### Crystals of space group R32 that contain sulfur: band gap, lattice parameter a and formation energy

For 7 crystals of space group R32 that contain sulfur, the band gap, lattice parameter a and formation energy were calculated with PBE using VASP 6.6.1. The results are collected in the following table.

| crystal | band gap (eV) | a (Å) | formation energy (eV/atom) |
|---|---|---|---|
| Mg3S2 | 0.0 | 6.1537 | −0.6387 |
| Ni3S2 | 0.0 | 5.7263 | −0.3759 |
| Zr2HfS3 | 0.0 | 5.9459 | −1.6023 |
| ZrHf2S3 | 0.0 | 5.9107 | −1.5539 |
| AlInS3 | 1.3 | 6.3864 | −0.7424 |
| AlGaS3 | 1.4 | 6.1443 | −0.7492 |
| CaZrS3 | 1.5 | 6.8101 | −1.7125 |

On the whole, the band gap is larger where the lattice parameter a is larger, though the tendency is not strict. Mg3S2 and AlGaS3 run against this tendency. Mg3S2 has the larger lattice parameter a of the two (6.1537 Å against 6.1443 Å), yet its band gap is smaller (0.0 eV against 1.4 eV). The lattice parameter a ranges from 5.7263 Å for Ni3S2 to 6.8101 Å for CaZrS3.